**Fermi velocities for a set of crystals that contain silver**

Below are Fermi velocities for 14 crystals that contain silver, as obtained from calculations with rSCAN in GPAW 26.7.0. The geometries were taken from a previous relaxation with PBEsol. Unlike the other columns, the mean atomic mass does not come from the calculations but from the formula.

```
crystal             mean atomic mass (u)  mean Fermi velocity (×10⁵ m/s)
Li2AlAg (F-43m)                     37.2                          10.572
AlAg (P4/nmm)                       67.4                          10.175
AlAg (WC type)                      67.4                          10.399
CoAg (WC type)                      83.4                           5.665
ZnAg (P4/mmm)                       86.6                          14.962
ZnAg (CsCl type)                    86.6                          14.743
NiAg3 (Cu3Au type)                  95.6                           5.487
ZnAg3 (Cu3Au type)                  97.2                          12.546
AgRu (P4/mmm)                      104.5                           3.909
InAg3 (Cu3Au type)                 109.6                          12.878
InAg3 (P-3m1)                      109.6                          11.335
InAg (P3m1)                        111.3                          10.123
CuAgAuSn (F-43m)                   121.8                          11.602
AgAu (Pmmn)                        152.4                          11.512
```

The Fermi velocity ranges from 3.909 ×10⁵ m/s for AgRu to 14.962 ×10⁵ m/s for ZnAg (P4/mmm). Within this set, mean atomic mass does not follow Fermi velocity in any clear way. The mean Fermi velocity is 14.084 ×10⁵ m/s among the 3 crystals that contain zinc and 9.423 ×10⁵ m/s among the rest.